### Data for crystals that contain arsenic: density of states near the Fermi level and net spin moment per atom

The following table contains calculated values of the density of states near the Fermi level and net spin moment per atom for 10 crystals that contain arsenic. The calculations were carried out in CP2K with PBE. The geometries were taken from an earlier relaxation with PBEsol.

```
crystal	structure	DOS within 0.2 eV of the Fermi level (states/eV per atom)	net moment per atom (μB)
LaCrAsS	P4/nmm	0.22	0.000
YCrAsS	P4/nmm	0.23	0.000
YFeAsO	P4/nmm	0.47	0.072
Mn2Au2SbAs	P4mm	0.48	0.051
CaCo2As2	I4/mmm	0.52	0.263
CdCoAs	P4/nmm	0.53	0.251
Mn2AlAs3	P-6m2	0.55	1.062
Mn2CuAgAs2	P-4m2	0.56	1.136
VCrAs2	P-3m1	0.59	0.870
VMnAs	P4/nmm	0.93	0.914
```

For the 4 crystals that contain manganese, the mean net spin moment per atom is 0.791 μB. For the remaining crystals it is 0.243 μB. Crystals with a higher density of states near the Fermi level mostly have a larger net spin moment per atom as well.

An exception is found in VCrAs2 and Mn2AlAs3: VCrAs2 has the higher density of states near the Fermi level of the two (0.59 states/eV per atom against 0.55 states/eV per atom), yet its net spin moment per atom is smaller than that of Mn2AlAs3 (0.870 μB against 1.062 μB). The tendency is also not followed by VMnAs and Mn2CuAgAs2. For VMnAs, the density of states near the Fermi level (0.93 states/eV per atom) is higher than for Mn2CuAgAs2 (0.56 states/eV per atom), but the net spin moment per atom (0.914 μB) is smaller than for Mn2CuAgAs2 (1.136 μB).